Listed: density of states near the Fermi level and Fermi velocity of 16 crystals of two elements, computed with PBE in FLEUR. Prior to these calculations, all structures had been relaxed with LDA. The mean atomic mass is not a calculated result. It follows from the formula.

```
crystal	DOS within 0.2 eV of the Fermi level (states/eV per atom)	mean atomic mass (u)	mean Fermi velocity (×10⁵ m/s)
MnFe3 (C2/m)	1.62	55.6	2.923
NiPt (CsCl type)	1.58	126.9	3.334
CuO (zinc blende)	1.10	39.8	2.907
VO (rock salt)	1.09	33.5	4.631
TiSi2 (fluorite)	1.06	34.7	3.544
VN (rock salt)	0.80	32.5	4.584
MnPt3 (Cu3Au type)	0.78	160.0	4.189
MnW3 (R-3m)	0.77	151.6	4.711
MnAu (CsCl type)	0.64	126.0	5.959
TaCu (WC type)	0.60	122.2	4.910
SrGe2 (P6/mmm)	0.42	77.6	6.975
TiAl3 (I4/mmm)	0.42	32.2	4.730
AlNi (CsCl type)	0.40	42.8	7.473
HfN (rock salt)	0.29	96.2	11.224
HgPd (P4/mmm)	0.25	153.5	9.958
Hg2H (CdI2 type)	0.23	134.1	11.208
```

Where the Fermi velocity is higher, the density of states near the Fermi level is usually lower. The trend is not followed by VO and MnPt3. The Fermi velocity of VO is higher (4.631 ×10⁵ m/s, against 4.189 ×10⁵ m/s for MnPt3), while the density of states near the Fermi level of VO, at 1.09 states/eV per atom, is higher than the 0.78 states/eV per atom of MnPt3. Another exception is given by MnAu and TiAl3. The Fermi velocity of MnAu is higher, at 5.959 ×10⁵ m/s against 4.730 ×10⁵ m/s, but its density of states near the Fermi level of 0.64 states/eV per atom is higher than that of TiAl3, which is 0.42 states/eV per atom.